## Comparing crystals that contain gallium by formation energy, band gap and volume per atom

Here we look at 14 crystals that contain gallium. For each one, the table gives the formation energy, band gap and volume per atom as calculated with LDA using SIESTA.

```
crystal              formation energy (eV/atom)  band gap (eV)  volume per atom (Å³)
Ga5InAs6 (P3m1)                         -0.2963           0.00                  23.4
Ga2AsN (P3m1)                           -0.2639           0.00                  16.4
Ga2SbAs (P3m1)                          -0.1802           0.00                  25.3
Ga2PN (Ima2)                            -0.4084           0.00                  15.3
Ga5Sb2As2P (R3m)                        -0.2122           0.00                  24.2
Ga7P5N2 (R3m)                           -0.3567           0.00                  17.3
Ga4Sb2AsP (P3m1)                        -0.1713           0.00                  24.6
GaAgSeS (Pm)                            -0.3333           0.00                  18.5
Al4Ga4Sb5As3 (P3m1)                     -0.2059           0.00                  26.2
GaInN2 (Pm)                             -0.5769           0.53                  13.1
AlGa4Sb2P3 (Cm)                         -0.2807           0.53                  22.9
Ga4In4Se5S3 (Pm)                        -0.5789           0.56                  25.0
Mg2Zn4GaIn3O12 (Pm)                     -2.0699           0.91                  12.1
Sc2GaInN4 (P2/m)                        -1.4092           1.51                  10.9
```

As a general pattern, the formation energy tends to be higher where the volume per atom is larger. Some crystals may not follow it. Exceptions do occur, such as Ga4In4Se5S3 compared with Ga2AsN. With 25.0 Å³ against 16.4 Å³, Ga4In4Se5S3 has the larger volume per atom, but its formation energy (-0.5789 eV/atom) is lower than that of Ga2AsN (-0.2639 eV/atom). A quick scan shows that the volume per atom ranges from 10.9 Å³ for Sc2GaInN4 up to 26.2 Å³ for Al4Ga4Sb5As3.